# Crystals with the rock-salt structure: Debye temperature, lattice parameter a, shear modulus and elastic constant C12

We calculated the Debye temperature, lattice parameter a, shear modulus and elastic constant C12 of 9 crystals with the rock-salt structure with rev-vdW-DF2, using CP2K. The results are collected in the table.

```
crystal  elastic Debye temperature (K)  a (Å)  shear modulus (GPa)  C12 (GPa)
AlN                               1192   4.07                222.3     160.42
GaN                                693   4.28                143.8     149.38
TaC                                589   4.45                230.6     126.04
ZrC                                707   4.69                168.9     107.24
CdO                                343   4.76                 47.0      98.64
SrO                                442   5.20                 59.6      44.62
KF                                 338   5.34                 18.8      12.48
PbTe                               179   6.60                 24.7       5.05
BaTe                               176   7.04                 17.7       7.80
```

There was a general trend in the table for the lattice parameter a to be smaller when the Debye temperature was higher. An exception to this was found in ZrC compared with GaN: 707 K against 693 K for the Debye temperature, which is higher for ZrC, but 4.69 Å against 4.28 Å for the lattice parameter a, which is larger for ZrC. The highest Debye temperature in the table was found for AlN, at 1192 K. The lowest Debye temperature was that of BaTe, at 176 K.